### Table of crystals of space group I4/mmm with their elastic constant C33, Poisson's ratio and elastic constant C11

The table lists the elastic constant C33, Poisson's ratio and elastic constant C11 of 11 crystals of space group I4/mmm, calculated with r2SCAN in VASP.

```
crystal	C33 (GPa)	Poisson's ratio	C11 (GPa)
ZrH2	166	0.41	232.2
Al2Cu	162	0.39	147.6
InO	174	0.37	119.1
Sc2FeGe2Sn4	161	0.33	108.2
Bi2TeO2	108	0.31	152.1
V2Ga	266	0.27	255.7
Al4Co2AgRu	239	0.26	313.7
V2Al	249	0.25	253.8
ZrCo2Si2	355	0.24	344.8
V2In	215	0.24	248.7
VAl3	288	0.17	246.0
```

Of all entries, ZrCo2Si2 has the highest elastic constant C11, at 344.8 GPa, and Sc2FeGe2Sn4 the lowest elastic constant C11, at 108.2 GPa. When we move to crystals whose elastic constant C33 is higher, the elastic constant C11 mostly becomes higher too.

Compare VAl3 with Al4Co2AgRu: the elastic constant C33 is 288 GPa for VAl3 and 239 GPa for Al4Co2AgRu, while the elastic constant C11 is 246.0 GPa and 313.7 GPa. So the crystal with the higher elastic constant C33 here has the lower elastic constant C11. InO and Bi2TeO2 also break the tendency: InO has the higher elastic constant C33, 174 GPa against 108 GPa, but its elastic constant C11 of 119.1 GPa is lower than the 152.1 GPa of Bi2TeO2. The elastic constant C11 shows no steady trend as we replace one element by the next one down its group: V2Al 253.8 GPa, V2Ga 255.7 GPa, V2In 248.7 GPa.